**Distance to the site's neighbours and maximum gap near the Fermi level of point defects in crystals that contain indium**

This table holds distance to the site's neighbours and maximum gap near the Fermi level for 14 point defects in crystals that contain indium. The values come from r2SCAN calculations run in the unnamed code.

```
crystal     crystal structure                      defect  mean distance to neighbours (Å)  max. gap near the Fermi level (eV)
In2Ge2O7                 C2/m                      10% Si                            1.634                                2.83
GaInF6                    R-3  Si-doped, cell of 32 atoms                            1.713                                5.14
MgAlInO4                  R3m  Si-doped, cell of 28 atoms                            1.763                                3.13
YScAlInO6                  R3  Si-doped, cell of 40 atoms                            1.826                                3.45
Ba2In2O5                 Ima2  Si-doped, cell of 36 atoms                            1.992                                0.97
Sc3AlInN5                  Cm   O-doped, cell of 30 atoms                            2.285                                1.42
InAgAsCl                 P3m1                    11.1% Zn                            2.421                                0.74
AlGa2In3P6               P31m  Hg-doped, cell of 36 atoms                            2.517                                1.32
AlIn3P4                 P-43m  Hg-doped, cell of 32 atoms                            2.549                                1.38
LaInCu2O4                C2/m  Hg-doped, cell of 32 atoms                            2.575                                1.43
In3AgP2Te2              P-4m2  Ge-doped, cell of 32 atoms                            2.591                                0.33
Ga3In2Sb5                  C2  Zn-doped, cell of 30 atoms                            2.631                                0.30
Al3In4Sb7                  Cm  Sn-doped, cell of 42 atoms                            2.764                                0.65
GaInS3                    R3c  Pb-doped, cell of 40 atoms                            2.775                                0.63
```

The maximum gap near the Fermi level and the distance to the site's neighbours tend to move in opposite directions: a larger maximum gap near the Fermi level usually comes with a smaller distance to the site's neighbours. The tendency does not hold for Hg-doped LaInCu2O4 and Si-doped Ba2In2O5. The maximum gap near the Fermi level of Hg-doped LaInCu2O4 is larger, at 1.43 eV against 0.97 eV, but its distance to the site's neighbours is larger: 2.575 Å against 1.992 Å. Another case that does not fit is Si-doped YScAlInO6 compared with In2Ge2O7 with 10% Si. With 3.45 eV, Si-doped YScAlInO6 has a larger maximum gap near the Fermi level than In2Ge2O7 with 10% Si with 2.83 eV, and still the distance to the site's neighbours of Si-doped YScAlInO6 (1.826 Å) is larger than that of In2Ge2O7 with 10% Si (1.634 Å). Of all entries, Si-doped GaInF6 has the largest maximum gap near the Fermi level (5.14 eV) and Zn-doped Ga3In2Sb5 the smallest maximum gap near the Fermi level (0.30 eV).